### Calculated effective hole mass and band gap of crystals that contain aluminium

This table gives the effective hole mass and band gap of 10 crystals that contain aluminium as calculated with RPBE in VASP 6.6.1. The geometries come from a prior relaxation with PBEsol, a method other than the one used for the properties. The mean atomic mass is given for reference and is obtained from the formula alone.

| crystal | hole mass (mₑ) | band gap (eV) | mean atomic mass (u) |
|---|---|---|---|
| Al4SiO8 (C2/m) | 4.499 | 4.7 | 20 |
| CsAlSiO4 (Pnc2) | 4.913 | 4.1 | 36 |
| TaNbAl2O8 (Cm) | 2.901 | 3.7 | 38 |
| AlBiO3 (R3c) | 1.619 | 3.0 | 57 |
| YAlN2 (P3m1) | 1.778 | 2.1 | 36 |
| Al3As2P (Cmc2_1) | 0.361 | 1.9 | 44 |
| Al2AsP (R3m) | 0.294 | 1.5 | 40 |
| Y2ScAlIn4N8 (P3m1) | 0.601 | 1.0 | 51 |
| Al6Sb3AsP2 (Pmm2) | 0.254 | 0.9 | 55 |
| YSc2Al2N5 (R-3m) | 0.446 | 0.5 | 30 |

The largest effective hole mass in this set belongs to CsAlSiO4 (4.913 mₑ) and the smallest to Al6Sb3AsP2 (0.254 mₑ). The effective hole mass and the band gap move mostly in the same direction: a larger effective hole mass usually goes with a larger band gap.

Y2ScAlIn4N8 and Al3As2P go against this tendency: Y2ScAlIn4N8 has the larger effective hole mass (0.601 mₑ against 0.361 mₑ), yet its band gap is smaller, 1.0 eV against 1.9 eV. The tendency is broken by YSc2Al2N5 and Al2AsP as well. Here the larger effective hole mass belongs to YSc2Al2N5, 0.446 mₑ as opposed to 0.294 mₑ, whereas the band gap is smaller for YSc2Al2N5 (0.5 eV) than for Al2AsP (1.5 eV). For the 4 crystals that contain oxygen, the effective hole mass averages 3.483 mₑ. The others average 0.622 mₑ.